**Crystals of space group Im-3m: elastic constant C44, elastic constant C11, bulk modulus and lattice parameter a**

Values of elastic constant C44, elastic constant C11, bulk modulus and lattice parameter a are given for 7 crystals of space group Im-3m. All were obtained from PBE calculations performed with the unnamed code.

| crystal | C44 (GPa) | C11 (GPa) | bulk modulus (GPa) | a (Å) |
|---|---|---|---|---|
| Ta4Co7Ge6 | 97.43 | 300.2 | 200.99 | 7.73 |
| Y3Mg4Sc | 41.21 | 53.6 | 42.77 | 7.51 |
| Y3ScHg4 | 37.46 | 89.4 | 67.31 | 7.37 |
| In7Mo | 20.41 | 51.3 | 47.70 | 7.30 |
| Y3ScAu4 | 35.95 | 116.2 | 89.16 | 7.12 |
| Y3ScRh4 | 40.12 | 150.9 | 115.08 | 6.77 |
| InMo7 | 112.53 | 309.8 | 230.94 | 6.39 |

A higher elastic constant C44 tends to accompany a higher elastic constant C11, though not in every case. Y3Mg4Sc departs from this tendency: its elastic constant C44 is higher than that of Y3ScAu4 (41.21 GPa against 35.95 GPa), yet its elastic constant C11 is lower (53.6 GPa against 116.2 GPa). InMo7 has the highest elastic constant C44 in the table, 112.53 GPa. The lowest value, 20.41 GPa, belongs to In7Mo.